## Crystals that contain molybdenum: calculated Fermi velocity and density of states near the Fermi level

For 14 crystals that contain molybdenum, the Fermi velocity and density of states near the Fermi level given below were computed with ABINIT 10.8.3 at the PBEsol level. The mean atomic mass listed in the table is derived from the composition rather than from the calculations.

| crystal | mean Fermi velocity (×10⁵ m/s) | mean atomic mass (u) | DOS within 0.2 eV of the Fermi level (states/eV per atom) |
|---|---|---|---|
| TiNiWMo (F-43m) | 2.7 | 96.6 | 1.2 |
| NbNiWMo (F-43m) | 2.6 | 107.8 | 1.2 |
| AlMo3 (Fm-3m) | 4.5 | 78.7 | 0.8 |
| VMoC (R3m) | 3.6 | 53.0 | 0.8 |
| MoC (zinc blende) | 3.8 | 54.0 | 0.6 |
| AlCuWMo (F-43m) | 5.1 | 92.6 | 0.6 |
| WMo3 (P4/mmm) | 5.0 | 117.9 | 0.6 |
| TiNbRhMo (F-43m) | 3.4 | 84.9 | 0.5 |
| WMoC (R3m) | 5.8 | 97.3 | 0.5 |
| MoB2 (P6/mmm) | 6.5 | 39.2 | 0.5 |
| VMoN2 (P-3m1) | 5.0 | 43.7 | 0.5 |
| TaWMo2 (Cmm2) | 7.1 | 139.2 | 0.4 |
| TaW2Mo (Pmmm) | 7.6 | 161.1 | 0.4 |
| MoP (WC type) | 6.2 | 63.5 | 0.4 |

The Fermi velocity ranges from 2.6 ×10⁵ m/s for NbNiWMo to 7.6 ×10⁵ m/s for TaW2Mo. The data indicate an inverse tendency: where the density of states near the Fermi level is higher, the Fermi velocity is mostly lower. One departure from the trend concerns AlCuWMo and TiNbRhMo: the density of states near the Fermi level of AlCuWMo is higher (0.6 states/eV per atom versus 0.5 states/eV per atom), yet its Fermi velocity (5.1 ×10⁵ m/s) is higher than that of TiNbRhMo (3.4 ×10⁵ m/s).

Whether all of these crystals can actually be made is not determined by calculations of this type, and some exist only in theory.